## Gallium vacancies: maximum shift of a host atom and outward shift of the neighbours

The table lists maximum shift of a host atom and outward shift of the neighbours for 16 gallium vacancies, calculated with SevenNet-l3i5 in SevenNet 0.13.0.

| crystal | crystal structure | defect | max. shift of a host atom (Å) | mean outward shift of neighbours (Å) |
|---|---|---|---|---|
| LuGaO3 | Cm | Ga vacancy (4-fold site), cell of 29 atoms | 0.494 | 0.29 |
| Ga2SiO5 | Pnma | Ga vacancy (6-fold site), cell of 31 atoms | 0.326 | 0.16 |
| Al3Ga5As8 | P3m1 | Ga vacancy (site 3 of 5), cell of 47 atoms | 0.324 | -0.28 |
| NbGaC2 | P6_3mc | Ga vacancy, cell of 31 atoms | 0.315 | 0.04 |
| Al2Ga3InN6 | Cm | Ga vacancy (site 3 of 3), cell of 35 atoms | 0.289 | 0.23 |
| Al2Ga3As5 | R3m | Ga vacancy (site 2 of 3), cell of 39 atoms | 0.281 | -0.26 |
| Ga4GeO8 | C2/m | Ga vacancy (6-fold site), cell of 25 atoms | 0.261 | 0.16 |
| Al3Ga2As5 | R3m | Ga vacancy (site 1 of 2), cell of 29 atoms | 0.258 | -0.25 |
| GaAlAs2 | Cm | Ga vacancy (site 3 of 3), cell of 35 atoms | 0.255 | -0.24 |
| AlGaInP3 | Cm | Ga vacancy, cell of 35 atoms | 0.253 | -0.18 |
| MgGa2O4 | Imma | Ga vacancy (4-fold site), cell of 27 atoms | 0.243 | 0.22 |
| AlGa3O6 | Cm | Ga vacancy (site 2 of 3), cell of 39 atoms | 0.180 | 0.06 |
| GaAlN2 | P-4m2 | Ga vacancy, cell of 31 atoms | 0.177 | 0.18 |
| GaInO3 | P6_3/mmc | Ga vacancy, cell of 29 atoms | 0.170 | 0.16 |
| GaN | rock salt | Ga vacancy, cell of 31 atoms | 0.146 | 0.15 |
| GaP | I-4m2 | Ga vacancy, +1.2% biaxial strain in the (001) plane, cell of 31 atoms | 0.129 | -0.13 |

In this set, outward shift of the neighbours shows no clear dependence on maximum shift of a host atom. A pair close in maximum shift of a host atom is the Ga vacancy in Ga4GeO8 and the Ga vacancy in Al3Ga2As5 (0.261 Å, 0.258 Å). Their outward shifts of the neighbours are 0.16 Å and -0.25 Å. Of all entries, the Ga vacancy in LuGaO3 reaches the largest maximum shift of a host atom (0.494 Å), while the Ga vacancy in GaP has the smallest (0.129 Å).